Young's modulus and mean nearest-neighbour distance of crystals of three elements

This table reports calculated Young's modulus and mean nearest-neighbour distance for 12 crystals of three elements. The calculations were made with PET-MAD-S 1.6+D3(BJ) in UPET.

```
crystal                    Young's modulus (GPa)  mean nearest-neighbour distance (Å)
B2PN (Pmc2_1)                             471.99                                1.696
Al5AsN4 (I-4)                             252.32                                1.953
Al4N3F3 (C2)                              229.13                                1.855
MgZn3S4 (P3m1)                             75.71                                2.337
RbCaF3 (cubic perovskite)                  70.62                                2.399
Zn3Te2Se (I-4m2)                           68.43                                2.547
Zn6Te5S (Cm)                               66.07                                2.527
HfPtS4 (C2/m)                              62.09                                2.439
HfSiO4 (F-43m)                             56.84                                1.666
Mg3Cd5Te8 (Amm2)                           32.05                                2.792
Ca3MgCl8 (C2/m)                            29.35                                2.606
Ag4I3Cl (P3m1)                             16.45                                2.782
```

A larger mean nearest-neighbour distance usually goes with a lower Young's modulus in this table. Compared with HfSiO4, MgZn3S4 has a larger mean nearest-neighbour distance, 2.337 Å against 1.666 Å. Its Young's modulus, however, is higher: 75.71 GPa for MgZn3S4 and 56.84 GPa for HfSiO4. Of the crystals in the table, Mg3Cd5Te8 has the largest mean nearest-neighbour distance (2.792 Å) and HfSiO4 the smallest (1.666 Å). Although the mean nearest-neighbour distance is almost equal for B2PN (1.696 Å) and HfSiO4 (1.666 Å), the Young's modulus is 471.99 GPa for B2PN and 56.84 GPa for HfSiO4.